## Computed volume per atom and minimum direct gap of crystals of space group P4_2/mnm

The values of volume per atom and minimum direct gap below were calculated, not measured. They cover 8 crystals of space group P4_2/mnm and were obtained with vdW-DF-cx in SIESTA. The mean atomic mass is not a result of the calculations. It follows from the formula.

```json
[
  {"crystal": "Ga3Os", "volume per atom (Å³)": 18.11, "mean atomic mass (u)": 99.85, "minimum direct gap (eV)": 0.86},
  {"crystal": "Ga3Ru", "volume per atom (Å³)": 17.80, "mean atomic mass (u)": 77.56, "minimum direct gap (eV)": 0.71},
  {"crystal": "Ga3Fe", "volume per atom (Å³)": 15.83, "mean atomic mass (u)": 66.25, "minimum direct gap (eV)": 0.64},
  {"crystal": "ZnO", "volume per atom (Å³)": 12.62, "mean atomic mass (u)": 40.69, "minimum direct gap (eV)": 0.96},
  {"crystal": "GeO2", "volume per atom (Å³)": 9.77, "mean atomic mass (u)": 34.88, "minimum direct gap (eV)": 0.83},
  {"crystal": "TiO2", "volume per atom (Å³)": 10.40, "mean atomic mass (u)": 26.62, "minimum direct gap (eV)": 1.81},
  {"crystal": "SiO2", "volume per atom (Å³)": 7.98, "mean atomic mass (u)": 20.03, "minimum direct gap (eV)": 5.03},
  {"crystal": "N", "volume per atom (Å³)": 21.20, "mean atomic mass (u)": 14.01, "minimum direct gap (eV)": 6.72}
]
```

For the minimum direct gap, Ga3Fe marks the low end of the table and N the high end. Crystals with a higher mean atomic mass mostly have a smaller minimum direct gap.

Ga3Os and Ga3Fe go against the tendency. The mean atomic mass is higher for Ga3Os, at 99.85 u against 66.25 u. Its minimum direct gap is still larger, at 0.86 eV against 0.64 eV. For the 3 crystals that contain gallium, the mean minimum direct gap is 0.74 eV. For the rest it is 3.07 eV.